# Formation energy and lattice parameter a for a set of crystals of space group P3m1 that contain sulfur

All entries are calculated values: the formation energy and lattice parameter a of 10 crystals of space group P3m1 that contain sulfur, computed with PBE+D3(BJ) using VASP 6.6.1.

\begin{tabular}{lrr}
\hline
crystal & formation energy (eV/atom) & a (Å) \\
\hline
ReW2SnS8 & -0.5506 & 3.2819 \\
ZrVTe2S2 & -0.8426 & 3.5013 \\
PtW2S6 & -0.5464 & 3.2108 \\
ReMoSe3S & -0.4527 & 3.2447 \\
TaW3Se6S2 & -0.6916 & 3.2832 \\
Ga8Te4Se3S & -0.4131 & 3.9132 \\
NbTeS & -0.7740 & 3.4407 \\
CdHgSeS & -0.3709 & 4.2593 \\
Ge2TeSeS2 & -0.1686 & 3.4848 \\
Ti4TeSe6S & -1.1035 & 3.4889 \\
\hline
\end{tabular}

No clear relation between lattice parameter a and formation energy is apparent in this table. With 4.2593 Å, CdHgSeS has the largest lattice parameter a of all entries, whereas the lattice parameter a of PtW2S6, 3.2108 Å, is the smallest. The 3 crystals that contain tungsten have a mean lattice parameter a of 3.2586 Å, compared with 3.6190 Å for the others.